# Films that contain germanium: ionisation energy and band gap

For 15 films that contain germanium, the table gives the ionisation energy and band gap as PBEsol calculations in GPAW yield them.

\begin{tabular}{lrrrr}
\hline
crystal & crystal structure & film & ionisation energy (eV) & band gap (eV) \\
\hline
SiGeN2O(001) & P2\_1 & 14.4 Å & 6.539 & 2.791 \\
GeSn(10-10) & P-3m1 & 3.7 Å, H-capped & 4.461 & 0.412 \\
Cu2GeSe2S(100) & Cmc2\_1 & 11.5 Å & 4.768 & 0.467 \\
NaTlGeF6(110) & F-43m & 11.7 Å & 7.469 & 5.103 \\
MgGeSb2(11-20) & P3m1 & 4.4 Å & 5.124 & 0.848 \\
SiGe(10-10) & wurtzite & 10.1 Å, H-capped & 4.383 & 0.740 \\
GeSnS2(010) & Cm & 7.8 Å & 4.678 & 0.815 \\
Si2Ge(010) & Imma & 5.8 Å, H-capped & 4.549 & 1.302 \\
TiGeO4(100) & Cmmm & 9.6 Å & 7.496 & 1.103 \\
SiGeSn(100) & Ima2 & 4.1 Å, H-capped & 4.902 & 1.770 \\
GeSe2(110) & Pa-3 & 9.6 Å & 4.546 & 0.494 \\
MgGeN2(100) & Pna2\_1 & 5.5 Å & 4.986 & 1.568 \\
Ge2Sn(11-20) & P3m1 & 4.2 Å, H-capped & 4.890 & 1.580 \\
Zn2GeO4(110) & I-42d & 5.0 Å & 7.910 & 2.446 \\
SiGe5(100) & I-4m2 & 6.0 Å, H-capped & 4.606 & 1.320 \\
\hline
\end{tabular}

A higher ionisation energy usually goes with a larger band gap, although the trend is not strict. TiGeO4(100) and SiGeSn(100) run against this trend: TiGeO4(100) has the higher ionisation energy (7.496 eV against 4.902 eV), yet its band gap is smaller, 1.103 eV against 1.770 eV. Of the crystals in the table, 3 contain oxygen. Their mean ionisation energy is 7.315 eV, against 4.947 eV for the remainder.